### Computed minimum optical phonon frequency, formation energy, maximum zone-centre phonon frequency without LO shift and mean nearest-neighbour distance of crystals of three elements

The following table gives the minimum optical phonon frequency, formation energy, maximum zone-centre phonon frequency without LO shift and mean nearest-neighbour distance for 12 crystals of three elements. These values come from PBE+D3 calculations carried out in CP2K 2026.2.

```
crystal      structure  min. optical phonon at Γ (cm⁻¹)  formation energy (eV/atom)  max. phonon at Γ, no LO shift (cm⁻¹)  mean nearest-neighbour distance (Å)
AlGaBi2           P3m1                               52                       0.065                                   281                               2.7743
GaGeSn2             Cm                               53                       0.070                                   188                               2.7693
GaIn2Sb3          Imm2                              -27                      -0.134                                   224                               2.7434
LaGa3Ag          I-4m2                               88                      -0.577                                   230                               2.7027
In2SbP            P3m1                               28                      -0.146                                   288                               2.6528
AlInC     half-Heusler                             -130                       1.195                                   209                               2.5314
GeSeS             P3m1                              146                      -0.203                                   349                               2.5027
Zn4P2S          P4/mmm                             -173                      -0.067                                   314                               2.4793
Hg3SeS2             C2                               30                      -0.196                                   323                               2.4436
GeSn3C2           Imm2                               61                       0.786                                   534                               2.2893
Li3BrO           Pm-3m                              166                      -1.879                                   507                               2.1275
Li3ClO           Pm-3m                              151                      -1.969                                   593                               2.0757
```

- Where the mean nearest-neighbour distance is larger, the maximum zone-centre phonon frequency without LO shift is usually lower.
- AlGaBi2 departs from this trend. Its mean nearest-neighbour distance is larger than that of AlInC (2.7743 Å against 2.5314 Å), yet its maximum zone-centre phonon frequency without LO shift is higher (281 cm⁻¹ against 209 cm⁻¹).
- The highest maximum zone-centre phonon frequency without LO shift in the set belongs to Li3ClO, at 593 cm⁻¹, while GaGeSn2 has the lowest maximum zone-centre phonon frequency without LO shift, at 188 cm⁻¹.

Negative entries in the table denote imaginary phonon frequencies, which indicate that the structure is not stable in this form.